For 8 films with (110) faces, the density of states near the Fermi level and mean nearest-neighbour distance were calculated with PBEsol, using VASP 6.6.1, and the results are collected in the following table.

```
crystal       crystal structure                    film  DOS within 0.2 eV of the Fermi level (states/eV per atom)  mean nearest-neighbour distance (Å)
GdYN2(110)               P4/mmm                   9.8 Å                                                        0.0                                2.335
Si2C(110)                  Imma                  11.3 Å                                                        0.2                                1.798
HfNbC2(110)              P4/mmm                   6.8 Å                                                        0.3                                2.203
GaInPt(110)        half-Heusler                   8.7 Å                                                        0.4                                2.588
ZnGaNi2(110)             P4/mmm                   8.1 Å                                                        0.5                                2.419
FeCoNi(110)                I4mm                   8.7 Å                                                        1.1                                2.408
NiAu2(110)                    –  9 Å, Ni at the surface                                                        1.2                                2.508
EuS(110)              rock salt                  12.1 Å                                                        1.6                                2.806
```

If the crystals are compared pairwise, the one with the larger mean nearest-neighbour distance mostly also has the higher density of states near the Fermi level. The trend does not hold for GaInPt(110) and FeCoNi(110): although GaInPt(110) has the larger mean nearest-neighbour distance of the two (2.588 Å against 2.408 Å), its density of states near the Fermi level of 0.4 states/eV per atom is lower than the 1.1 states/eV per atom of FeCoNi(110). The density of states near the Fermi level ranges from 0.0 states/eV per atom for GdYN2(110) to 1.6 states/eV per atom for EuS(110).